**Table of band gaps: crystals of space group R-3 that contain tellurium**

Calculated with PBE in FLEUR MaX-R8.1: band gaps of 6 crystals of space group R-3 that contain tellurium. The crystal structures were relaxed beforehand with PBEsol. No calculation went into the mean atomic mass. It is taken from the formula.

```
crystal,band gap (eV),mean atomic mass (u)
Mg6TeSeO12,2.70,27.2
Mg3TeO6,3.18,29.7
TeSO6,1.42,32.0
Mn3RuTe8,0.00,107.2
Mo6SbTe8,0.00,114.6
SnPb6Te7,0.55,161.1
```

Split the table into the 3 crystals that contain oxygen and the rest. The mean band gap is 2.43 eV in the first group and 0.18 eV in the second. As a rule, where the mean atomic mass is higher, the band gap is smaller. The tendency does not always hold. For SnPb6Te7, the mean atomic mass is higher than for Mn3RuTe8 (161.1 u against 107.2 u), and still its band gap is larger (0.55 eV against 0.00 eV).